Results for crystals of space group P4/mmm: Debye temperature, volume per atom and density

For 14 crystals of space group P4/mmm, the table gives the Debye temperature, volume per atom and density as we calculate them with HSE06, using the unnamed code.

| crystal | elastic Debye temperature (K) | volume per atom (Å³) | density (g/cm³) |
|---|---|---|---|
| Sr6SiGeO2 | 347.61 | 25.59 | 4.272 |
| Y3Zn2Pd | 281.30 | 22.55 | 6.183 |
| CdGeSe2 | 284.17 | 22.54 | 6.316 |
| Ca6SiGeO2 | 512.81 | 20.89 | 2.966 |
| In4CoPd | 251.43 | 20.55 | 8.412 |
| Ta3In | 303.40 | 18.69 | 14.605 |
| NbWMo2 | 418.88 | 15.99 | 12.165 |
| TaW2Mo3 | 408.86 | 15.91 | 14.551 |
| GaRh5P | 421.54 | 13.75 | 10.617 |
| Al4GaIr5 | 416.30 | 13.40 | 14.116 |
| SrYFe2O5 | 523.85 | 12.39 | 5.483 |
| FeSi2 | 776.40 | 12.00 | 5.165 |
| Al4GaCo5 | 669.38 | 11.16 | 7.029 |
| ZnCo2Si | 536.04 | 10.76 | 8.153 |

We see Debye temperature and volume per atom move in opposite directions in most rows: a crystal with a higher Debye temperature usually has a smaller volume per atom. Sr6SiGeO2 and In4CoPd go against this tendency. The Debye temperature of Sr6SiGeO2 is higher (347.61 K against 251.43 K), yet its volume per atom is larger (25.59 Å³ against 20.55 Å³).